The table lists band gaps for 16 crystals that contain oxygen, calculated with mBJ in VASP. The crystal structures were relaxed beforehand with PBE. Mean atomic mass: obtained from the formula, not computed.

```json
[
  {"crystal": "RbReO4 (I4_1/a)", "band gap (eV)": 5.2, "mean atomic mass (u)": 55.95},
  {"crystal": "Ta2ZnO6 (P4_2/mnm)", "band gap (eV)": 4.2, "mean atomic mass (u)": 58.14},
  {"crystal": "Li2BiSbO4 (Pmma)", "band gap (eV)": 0.8, "mean atomic mass (u)": 51.08},
  {"crystal": "ZnCdSnO4 (Pmma)", "band gap (eV)": 2.2, "mean atomic mass (u)": 51.50},
  {"crystal": "Ba2Hf3PbO9 (P4/mmm)", "band gap (eV)": 4.5, "mean atomic mass (u)": 77.42},
  {"crystal": "YAlO3 (cubic perovskite)", "band gap (eV)": 3.9, "mean atomic mass (u)": 32.78},
  {"crystal": "SrZr2PbO6 (P4/mmm)", "band gap (eV)": 4.1, "mean atomic mass (u)": 57.33},
  {"crystal": "MgHf2ZnO6 (R3)", "band gap (eV)": 6.1, "mean atomic mass (u)": 54.27},
  {"crystal": "NaNbO3 (R3m)", "band gap (eV)": 3.2, "mean atomic mass (u)": 32.78},
  {"crystal": "SrZr2PbO6 (P4mm)", "band gap (eV)": 4.0, "mean atomic mass (u)": 57.33},
  {"crystal": "Sr2HfTiO6 (I4/m)", "band gap (eV)": 3.7, "mean atomic mass (u)": 49.76},
  {"crystal": "Sr3Zr2HfO9 (P4/mmm)", "band gap (eV)": 4.4, "mean atomic mass (u)": 51.19},
  {"crystal": "BiVO4 (I4_1/a)", "band gap (eV)": 2.7, "mean atomic mass (u)": 53.99},
  {"crystal": "BeO (wurtzite)", "band gap (eV)": 9.4, "mean atomic mass (u)": 12.51},
  {"crystal": "LiSn2BiO6 (P4/mmm)", "band gap (eV)": 2.8, "mean atomic mass (u)": 54.93},
  {"crystal": "SrSn2PbO6 (Amm2)", "band gap (eV)": 2.2, "mean atomic mass (u)": 62.82}
]
```

In this set, the band gap shows no clear dependence on the mean atomic mass. Mean band gap: 2.1 eV for the 3 crystals that contain bismuth, 4.4 eV for the rest.